### Table of minimum direct gaps for crystals of space group R-3m

The table below lists the minimum direct gaps of 11 crystals of space group R-3m, calculated with HSE06 in PySCF 2.15.1. The crystal structures had been relaxed with PBEsol before these calculations. Unlike the other columns, the mean atomic mass comes from the formula alone and not from the calculations.

```
crystal  mean atomic mass (u)  minimum direct gap (eV)
BaPbS2                    102                    2.450
RbLaS2                     72                    3.604
CsLaS2                     84                    3.468
TlBiTe2                   167                    0.295
GeSnTe2                   112                    0.373
Pb2SeS                    131                    0.748
KLaS2                      61                    3.666
SnPbTe2                   145                    0.613
TlBiS2                    119                    0.674
CsBiSe2                   125                    2.026
CsLaCl4                    69                    6.220
```

As a rule, though with some exceptions, the crystals with the higher mean atomic masses have the smaller minimum direct gaps. Not every pair follows the pattern. For Pb2SeS and GeSnTe2, the mean atomic masses are 131 u and 112 u, so Pb2SeS has the higher mean atomic mass, yet the minimum direct gaps are 0.748 eV and 0.373 eV, and the minimum direct gap of Pb2SeS is the larger one. Averaged over the 4 crystals that contain lanthanum, the minimum direct gap is 4.239 eV, compared with 1.026 eV for the rest. For KLaS2 3.666 eV, RbLaS2 3.604 eV, CsLaS2 3.468 eV, where a single element moves down its group, the minimum direct gap falls from each crystal to the next.